The surface energy and ionisation energy given here for 8 films that contain nitrogen came from PBEsol calculations run in Quantum ESPRESSO.

\begin{tabular}{lrrrr}
\hline
crystal & crystal structure & film & surface energy (J/m²) & ionisation energy (eV) \\
\hline
GaIn3AsN3(11-20) & P3m1 & 7.1 Å & 0.564 & 4.6 \\
GaBN2(11-20) & P3m1 & 8.6 Å & 0.607 & 5.2 \\
B2PN(11-20) & R3m & 7.2 Å & 0.734 & 5.0 \\
In5AsP2N2(100) & I-4m2 & 5.9 Å & 0.762 & 4.7 \\
MgGeN2(11-20) & P3m1 & 9.6 Å & 1.161 & 4.9 \\
GaInN2(11-20) & P3m1 & 10.1 Å & 1.360 & 5.4 \\
Al3InN4(010) & Cm & 4.8 Å & 2.075 & 5.3 \\
Ge2SiN4(010) & P2\_1/m & 6.0 Å & 2.272 & 6.3 \\
\hline
\end{tabular}

At the two ends of the range of ionisation energy stood Ge2SiN4(010) with 6.3 eV and GaIn3AsN3(11-20) with 4.6 eV. In most pairs of crystals, the one with the higher surface energy also had the higher ionisation energy. Not every pair followed it. In5AsP2N2(100) had a higher surface energy than GaBN2(11-20) (0.762 J/m² against 0.607 J/m²), but an ionisation energy of 4.7 eV, which was lower than the 5.2 eV of GaBN2(11-20).